Young's modulus and transverse speed of sound of crystals of three elements

All entries are calculated values: the Young's modulus and transverse speed of sound of 14 crystals of three elements, computed with MACE-MPA-0 using MACE 0.3.16.

| crystal | structure | Young's modulus (GPa) | transverse speed of sound (km/s) |
|---|---|---|---|
| Pd3PtSi4 | R3 | 41.30 | 1.26 |
| AuSnAs | C2 | 35.49 | 1.27 |
| Mg3Hg5O8 | Pm | 53.39 | 1.56 |
| RbOs2Se6 | Fd-3m | 41.02 | 1.58 |
| CoAg2Sn | Pmm2 | 69.03 | 1.62 |
| In3SbAs2 | Cm | 48.11 | 1.84 |
| In3Ru2Pb | Pmma | 99.21 | 2.01 |
| AlCo2Sb | Pmn2_1 | 141.08 | 2.62 |
| CaHfAs2 | R-3m | 121.17 | 2.73 |
| Ta3B2C | Amm2 | 260.06 | 2.73 |
| In2PO5 | P-1 | 115.12 | 2.89 |
| Li8RhO6 | P6_3cm | 87.47 | 3.40 |
| Ti2Sn3O10 | Cmmm | 230.96 | 3.96 |
| NaNbO3 | cubic perovskite | 238.56 | 4.71 |

A higher transverse speed of sound is, for most entries, accompanied by a higher Young's modulus. Li8RhO6 and AlCo2Sb run counter to this tendency. With 3.40 km/s, Li8RhO6 has a higher transverse speed of sound than AlCo2Sb with 2.62 km/s, but a lower Young's modulus: 87.47 GPa compared with 141.08 GPa. No crystal in the table exceeds the transverse speed of sound of NaNbO3 (4.71 km/s), and none falls below that of Pd3PtSi4 (1.26 km/s). Among the entries, 5 crystals contain oxygen. Their mean transverse speed of sound is 3.30 km/s, against 1.96 km/s for the rest of the table.